Films with (11-20) faces, calculated ionisation energy and electron affinity

This entry records ionisation energy and electron affinity for 9 films with (11-20) faces. None of the values are measured: each comes from an r2SCAN+D3(BJ) calculation in the unnamed code.

```
crystal           crystal structure    film  ionisation energy (eV)  electron affinity (eV)
Li5NCl2(11-20)                 R-3m   3.6 Å                    3.06                    1.65
MgMoN2(11-20)              P6_3/mmc   4.3 Å                    3.95                    3.82
ScAl2InN4(11-20)               P3m1   5.0 Å                    4.86                    3.36
ZnSiN2(11-20)                  P3m1  13.8 Å                    4.99                    3.73
GaHgSbTe(11-20)                 R3m   8.9 Å                    5.02                    4.04
GaInP2(11-20)                  P3m1   8.0 Å                    5.63                    3.68
Zn2SeS(11-20)                  P3m1   3.9 Å                    6.41                    2.96
LiTaO3(11-20)                   R3c   5.1 Å                    6.60                    2.15
ZnGeO3(11-20)                   R-3   5.0 Å                    7.33                    4.66
```

As far as this table goes, knowing the electron affinity of a crystal tells one little about its ionisation energy. Of the crystals listed, 4 contain nitrogen. Their mean ionisation energy is 4.21 eV, whilst the others come to 6.20 eV. The highest ionisation energy in the table belongs to ZnGeO3(11-20) (7.33 eV), and the lowest to Li5NCl2(11-20) (3.06 eV).